### Calculated band gaps of crystals of space group R3c

The table below holds the band gaps of 12 crystals of space group R3c, obtained from PBE calculations performed in FLEUR. The crystal structures were relaxed beforehand with PBEsol. Mean atomic masses follow from the composition and are not outputs of the calculations.

```
crystal  mean atomic mass (u)  band gap (eV)
LiNbO3                  29.57            3.5
NaNbO3                  32.78            2.7
ZnGeO3                  37.20            1.7
AlGaS3                  38.58            1.7
MnSnO3                  44.33            0.0
LaScO3                  46.37            4.2
Li3BiS3                 46.57            2.6
ZrCdO3                  50.33            2.7
HfZnO3                  58.37            3.7
NiBiO3                  63.13            0.0
SiPbS3                  66.29            1.4
HfCdO3                  67.78            2.6
```

The data give no clear link between the mean atomic mass and the band gap.